## Minimum optical phonon frequency, density, mean nearest-neighbour distance and elastic constant C44 computed for crystals of space group P6_3/mmc

Calculations with PET-OMAD-S in UPET were carried out for 13 crystals of space group P6_3/mmc, and the resulting minimum optical phonon frequency, density, mean nearest-neighbour distance and elastic constant C44 are tabulated below.

| crystal | min. optical phonon at Γ (cm⁻¹) | density (g/cm³) | mean nearest-neighbour distance (Å) | C44 (GPa) |
|---|---|---|---|---|
| ReB2 | 146.65 | 12.8 | 1.95 | 257 |
| TaC | 147.10 | 12.4 | 2.13 | 130 |
| TaBeSi | 116.64 | 9.5 | 2.30 | 138 |
| Ti2Sn | 51.87 | 6.7 | 2.73 | 45 |
| GaInO3 | 82.63 | 6.7 | 1.99 | 90 |
| LiNbS2 | 57.64 | 4.4 | 2.49 | 47 |
| KZnSb | 37.70 | 4.1 | 2.96 | 12 |
| KLiTe | 52.49 | 3.2 | 3.02 | 13 |
| Li3Sb | 51.83 | 3.1 | 2.68 | 14 |
| Li9Ge4 | 35.05 | 3.0 | 2.57 | 20 |
| K3Sb | 35.28 | 2.4 | 3.50 | 4 |
| CsNa2 | 19.82 | 1.8 | 4.04 | 2 |
| KNa2 | 32.28 | 1.0 | 3.86 | 1 |

The density mostly increases along with the minimum optical phonon frequency. This does not hold for LiNbS2 and Ti2Sn. The minimum optical phonon frequency of LiNbS2 is higher, 57.64 cm⁻¹ against 51.87 cm⁻¹, while its density is lower, 4.4 g/cm³ against 6.7 g/cm³. The highest minimum optical phonon frequency in the table is found for TaC (147.10 cm⁻¹), the lowest for CsNa2 (19.82 cm⁻¹). A mean minimum optical phonon frequency of 39.44 cm⁻¹ is found for the 4 crystals that contain potassium, compared with 78.80 cm⁻¹ for the rest.